Table of mean nearest-neighbour distance and surface energy for films with (110) faces

The table lists the mean nearest-neighbour distance and surface energy of 14 films with (110) faces, calculated with SevenNet-0 in SevenNet.

| crystal | crystal structure | film | mean nearest-neighbour distance (Å) | surface energy (J/m²) |
|---|---|---|---|---|
| Mg2Pb(110) | antifluorite | 9.8 Å | 2.977 | 0.5 |
| ZrTiSi4(110) | C2/m | 10.5 Å | 2.513 | 1.6 |
| Al2NiCu2Ag(110) | P4mm | 8.6 Å | 2.499 | 1.1 |
| ZnGaNi2(110) | P4/mmm | 4.0 Å | 2.477 | 1.3 |
| Li2GaIr(110) | F-43m | 6.3 Å | 2.467 | 0.8 |
| ZnSnP2(110) | I-42d | 4.0 Å | 2.391 | 0.4 |
| CoNiSi2(110) | P4/mmm | 5.9 Å | 2.327 | 0.5 |
| PaYO4(110) | I4_1/amd | 7.5 Å | 2.185 | 1.1 |
| HfN(110) | rock salt | 8.0 Å | 2.171 | 2.1 |
| HfTi2N2O(110) | I4mm | 6.5 Å | 2.079 | 1.2 |
| FeCoNi2B2(110) | Fmm2 | 5.4 Å | 2.042 | 2.3 |
| SnO2(110) | I-42d | 6.2 Å | 2.020 | 0.3 |
| ZrO2(110) | I4_1/amd | 5.7 Å | 1.992 | 1.3 |
| MgCO3(110) | Pnma | 4.7 Å | 1.422 | 0.5 |

Of all entries, Mg2Pb(110) has the largest mean nearest-neighbour distance, at 2.977 Å. MgCO3(110) has the smallest, at 1.422 Å. Knowing the surface energy of a crystal in this table says little about its mean nearest-neighbour distance.